Results for point defects in crystals that contain barium: maximum atomic spin moment and gap between filled and empty levels

Below are the maximum atomic spin moment and gap between filled and empty levels of 8 point defects in crystals that contain barium. All values were calculated with r2SCAN+D4 in the unnamed plane-wave code.

| crystal | crystal structure | defect | max. spin moment of an atom (μB) | gap between filled and empty levels (eV) |
|---|---|---|---|---|
| BaCu3O4 | Cmmm | 16.7% Li | 0.58 | 0.00 |
| Ba2SiO4 | Pnma | Ba vacancy (20-fold site), cell of 27 atoms | 0.50 | 0.04 |
| BaCu2O2 | I4_1/amd | Cd-doped, cell of 30 atoms | 0.12 | 0.10 |
| BaO2 | I4/mmm | far pair of B dopants, cell of 24 atoms | 0.08 | 0.13 |
| BaSi2 | Pnma | 3.12% Cl | 0.12 | 0.53 |
| Ba2BiSbCl2O4 | Amm2 | Cl vacancy (21-fold site), cell of 29 atoms | 0.02 | 0.58 |
| BaAl2Se2S2 | Cccm | P-doped, cell of 28 atoms | 0.43 | 0.71 |
| Ba3CaCl4F4 | I4mm | Cl vacancy (13-fold site), cell of 23 atoms | 0.02 | 0.85 |

Where the gap between filled and empty levels was larger, the maximum atomic spin moment was usually smaller. One exception was P-doped BaAl2Se2S2: its gap between filled and empty levels was larger than that of BaO2 (far pair of B dopants) (0.71 eV against 0.13 eV), yet its maximum atomic spin moment was larger (0.43 μB against 0.08 μB).